Mean nearest-neighbour distance and work function of films with (100) faces

The table lists 16 films with (100) faces together with their mean nearest-neighbour distance and work function, as calculated with PBE in VASP.

```
crystal          crystal structure                    film  mean nearest-neighbour distance (Å)  work function (eV)
ZrSi(100)                     Pnma                  14.0 Å                                2.589                2.63
TiNbO4(100)                  I-4m2                   7.9 Å                                1.892                3.82
ZrTiCoSi2(100)               I-4m2                   5.7 Å                                2.462                4.00
LiFeAs(100)                 P4/nmm                   5.7 Å                                2.417                4.00
Mg3Zn5Cd2(100)                   –  8 Å, Cd at the surface                                2.765                4.00
ScTaRu2Si2(100)             Pmn2_1                   8.0 Å                                2.475                4.34
NiPdGe2(100)                Pmn2_1                   5.3 Å                                2.387                4.38
Cu2Sb(100)                  P4/nmm                   6.1 Å                                2.552                4.52
Cu2AuPdSn2(100)               I4mm                   6.0 Å                                2.668                4.55
Ni2SiGe(100)                  P2_1                   9.3 Å                                2.353                4.57
NiGe(100)                     Pnma                   8.1 Å                                2.381                4.60
Ti2O3(100)                    Pnma                  15.8 Å                                2.013                4.66
ZnPd2Pt2(100)                    –  8 Å, Zn at the surface                                2.643                4.68
TaNi3(100)                    Pmmn                   4.3 Å                                2.455                4.86
PdPtSi(100)                  I-4m2                  10.2 Å                                2.442                5.03
CoPdO2(100)                   R-3m                   4.8 Å                                1.901                5.05
```

We see no clear relation between the mean nearest-neighbour distance and the work function in this table. The mean nearest-neighbour distance barely separates TiNbO4(100) from CoPdO2(100), at 1.892 Å and 1.901 Å, while the work function does, at 3.82 eV and 5.05 eV. None of the other crystals reaches the mean nearest-neighbour distance of Mg3Zn5Cd2(100), which is 2.765 Å, and none goes below that of TiNbO4(100), which is 1.892 Å.